For 12 crystals of three elements, the densities of states near the Fermi level were calculated with r2SCAN+D4, using VASP. The table collects the results. All structures had already been relaxed with PBE+D3(BJ). The calculations here used those structures. Unlike the other columns, the mean atomic mass needs no calculation. The formula gives it.

```json
[
  {"crystal": "BiSbTe4 (P-6m2)", "DOS within 0.2 eV of the Fermi level (states/eV per atom)": 0.665, "mean atomic mass (u)": 140.19},
  {"crystal": "AsTe3H (R-3)", "DOS within 0.2 eV of the Fermi level (states/eV per atom)": 0.440, "mean atomic mass (u)": 91.75},
  {"crystal": "GaIn2S4 (P3m1)", "DOS within 0.2 eV of the Fermi level (states/eV per atom)": 0.421, "mean atomic mass (u)": 61.09},
  {"crystal": "GaInO2 (P4mm)", "DOS within 0.2 eV of the Fermi level (states/eV per atom)": 0.397, "mean atomic mass (u)": 54.14},
  {"crystal": "GaHgO2 (P4mm)", "DOS within 0.2 eV of the Fermi level (states/eV per atom)": 0.350, "mean atomic mass (u)": 75.58},
  {"crystal": "Ga5Te3S2 (I4/mmm)", "DOS within 0.2 eV of the Fermi level (states/eV per atom)": 0.333, "mean atomic mass (u)": 79.55},
  {"crystal": "AuBiH4 (Cmmm)", "DOS within 0.2 eV of the Fermi level (states/eV per atom)": 0.226, "mean atomic mass (u)": 68.33},
  {"crystal": "AlInTe3 (Cm)", "DOS within 0.2 eV of the Fermi level (states/eV per atom)": 0.215, "mean atomic mass (u)": 104.92},
  {"crystal": "B3SbN4 (Pmm2)", "DOS within 0.2 eV of the Fermi level (states/eV per atom)": 0.203, "mean atomic mass (u)": 26.28},
  {"crystal": "AlInO2 (P4/mmm)", "DOS within 0.2 eV of the Fermi level (states/eV per atom)": 0.194, "mean atomic mass (u)": 43.45},
  {"crystal": "Bi2TeO2 (R-3m)", "DOS within 0.2 eV of the Fermi level (states/eV per atom)": 0.138, "mean atomic mass (u)": 115.51},
  {"crystal": "Zn2SbBr (P3m1)", "DOS within 0.2 eV of the Fermi level (states/eV per atom)": 0.130, "mean atomic mass (u)": 83.11}
]
```

Now compare density of states near the Fermi level and mean atomic mass. In this table there is no clear relation between them.